Calculated net spin moment per atom and volume per atom of crystals of space group R-3m

The table below holds the net spin moment per atom and volume per atom for 8 crystals of space group R-3m. All values are computed with PBE in GPAW.

```
crystal     net moment per atom (μB)  volume per atom (Å³)
Mn2PCl                           0.0                17.853
Y2Al3Fe                          0.3                19.297
Sc3InFe2S8                       0.6                20.935
InFe2Co4Si                       1.4                12.314
AlCo                             0.3                12.429
NiAg                             0.1                14.315
MgNiO2                           0.5                 9.461
Mn2GaAg4Pb                       1.0                18.370
```

The volume per atom and the net spin moment per atom appear unrelated in this set of crystals. The volume per atom is largest for Sc3InFe2S8, at 20.935 Å³, and smallest for MgNiO2, at 9.461 Å³. For InFe2Co4Si I get a volume per atom of 12.314 Å³ and for AlCo one of 12.429 Å³, nearly the same. The net spin moment per atom, however, is 1.4 μB for InFe2Co4Si and 0.3 μB for AlCo.